Worked example: density, band gap and mean nearest-neighbour distance of crystals that contain oxygen

The table below lists the density, band gap and mean nearest-neighbour distance of 10 crystals that contain oxygen, all calculated with RPBE in SIESTA 5.4.2.

```
crystal                    density (g/cm³)  band gap (eV)  mean nearest-neighbour distance (Å)
CO2 (I-42d)                           3.04            7.6                                 1.41
GeO2 (I-42d)                          3.42            3.4                                 1.80
VZn4AlO8 (P2/m)                       5.14            0.8                                 1.92
IrO2 (rutile)                        11.22            0.0                                 1.99
CuO (P4_2/mmc)                        5.63            0.0                                 1.99
Li2PdO2 (Immm)                        4.54            1.0                                 2.01
MgZnO2 (Pmc2_1)                       3.96            2.1                                 2.02
NbO2 (I4_1/amd)                       5.64            0.0                                 2.03
MgHfZn3O6 (R3m)                       5.95            2.0                                 2.04
SrTiO3 (cubic perovskite)             4.88            1.8                                 2.15
```

Compare the density with the band gap: where the first is higher, the second is usually smaller. MgHfZn3O6 and VZn4AlO8 go against this. The density is higher for MgHfZn3O6 (5.95 g/cm³) than for VZn4AlO8 (5.14 g/cm³), whereas the band gap of MgHfZn3O6, 2.0 eV, is larger than that of VZn4AlO8, 0.8 eV.